Calculation of mean nearest-neighbour distance, Poisson's ratio, shear modulus and minimum optical phonon frequency for crystals of three elements

Calculations were carried out with UPET 0.3.1 at the PET-OMat-S level for 17 crystals of three elements. The mean nearest-neighbour distance, Poisson's ratio, shear modulus and minimum optical phonon frequency obtained are listed below.

\begin{tabular}{lrrrrr}
\hline
crystal & structure & mean nearest-neighbour distance (Å) & Poisson's ratio & shear modulus (GPa) & min. optical phonon at Γ (cm⁻¹) \\
\hline
FeCo2Pt3 & C2/m & 2.66 & 0.229 & 95.01 & 84.1 \\
In4As3P & R3m & 2.64 & 0.272 & 27.05 & 36.1 \\
CrMoSi2 & P2\_1 & 2.39 & 0.278 & 96.39 & 142.7 \\
MnFe6Co & P4/mmm & 2.45 & 0.280 & 84.66 & 169.2 \\
HfTiGa4 & Pmmm & 2.64 & 0.281 & 47.48 & 62.0 \\
KGeI3 & cubic perovskite & 3.22 & 0.287 & 10.57 & -101.2 \\
V3CN2 & Immm & 2.03 & 0.291 & 142.85 & 129.4 \\
HfSnS4 & Pc & 2.56 & 0.302 & 36.30 & 58.4 \\
CoMoGe2 & P2\_1 & 2.43 & 0.312 & 67.89 & 98.9 \\
Ti3MoSi4 & Pmm2 & 2.62 & 0.317 & 62.76 & 119.4 \\
NbVC2 & P-6 & 2.06 & 0.321 & 94.93 & 155.2 \\
Ni3IrSi4 & Cc & 2.31 & 0.327 & 69.10 & 78.1 \\
TaGaO4 & C2/m & 1.91 & 0.337 & 63.13 & 83.7 \\
Cd5Se4S & R3m & 2.65 & 0.347 & 15.56 & 24.8 \\
Ca2AsBr & P-6m2 & 2.94 & 0.378 & 8.20 & 73.2 \\
W6Si2Ge & P-62m & 2.60 & 0.393 & 56.89 & 41.3 \\
Nb5Cr4W & P4/mmm & 2.71 & 0.404 & 41.71 & 34.6 \\
\hline
\end{tabular}

The shear modulus ranges from 8.20 GPa for Ca2AsBr to 142.85 GPa for V3CN2. A higher minimum optical phonon frequency is, in most cases, accompanied by a higher shear modulus. Ca2AsBr goes against this: its minimum optical phonon frequency is higher than that of Nb5Cr4W (73.2 cm⁻¹ against 34.6 cm⁻¹), yet its shear modulus is lower (8.20 GPa against 41.71 GPa). Any negative frequency in the table is to be read as an imaginary frequency. It is taken to show that the structure, in this form, is not stable.